The table gives change in volume per atom and distance to the site's neighbours of 19 point defects in crystals that contain zinc. These are calculated values, obtained with PBEsol in VASP 6.6.1.

```
crystal      crystal structure                                            defect  change in volume (%)  mean distance to neighbours (Å)
Zn4HgS5                    R3m                                            20% Cl                  5.75                            2.571
Zn3Al5                    P2/m                        Ga-doped, cell of 32 atoms                  0.47                            2.821
Mg2ZnO3                 I4/mmm                         N-doped, cell of 30 atoms                 -0.01                            2.081
MgZn2CdO4                   Pm                         B-doped, cell of 32 atoms                 -3.46                            1.527
MgZnSnSe4                  I-4                        Au-doped, cell of 35 atoms                 -0.48                            2.551
Mg2Zn3O5                  Imm2                        Fe-doped, cell of 30 atoms                  0.34                            1.957
Mg2Zn4Te3S3               P3m1                        Sb-doped, cell of 36 atoms                  1.98                            2.664
ZnSnO3                     R3c                        Cd-doped, cell of 40 atoms                  1.50                            2.155
Zn2CdHgS4                 P3m1  25% As, +2.4% biaxial strain in the (0001) plane                  3.01                            2.507
Mg2ZnS3                  P-3m1                        Au-doped, cell of 24 atoms                  1.89                            2.607
Mg2ZnCdO4                 Cmmm      25% F, −2% biaxial strain in the (110) plane                  8.79                            2.266
ZnCu2GeSe4               I-42m                                            25% Pb                 10.48                            2.861
Mg3ZnO4                  Pm-3m                        Li-doped, cell of 64 atoms                 -0.67                            2.151
ZnSnN2                     R3m                        Cu-doped, cell of 28 atoms                 -0.39                            2.030
V4Zn5                   I4/mmm                                          6.67% In                  2.08                            2.704
K4ZnP2                    R-3m                        Se-doped, cell of 28 atoms                  1.78                            2.335
HfZn2              cubic Laves                                          12.5% Ta                 -1.19                            2.995
Li6ZnCd                   R-3m                        Au-doped, cell of 32 atoms                 -1.92                            2.891
Zn3HgTe4                  Amm2                                          12.5% Sb                 -0.66                            2.633
```

The change in volume per atom does not follow the distance to the site's neighbours in any clear way in this set. With 2.571 Å and 2.551 Å, Zn4HgS5 with 20% Cl and Au-doped MgZnSnSe4 match in distance to the site's neighbours. In change in volume per atom they differ, at 5.75 % and -0.48 %. The distance to the site's neighbours ranges from 1.527 Å for B-doped MgZn2CdO4 to 2.995 Å for HfZn2 with 12.5% Ta.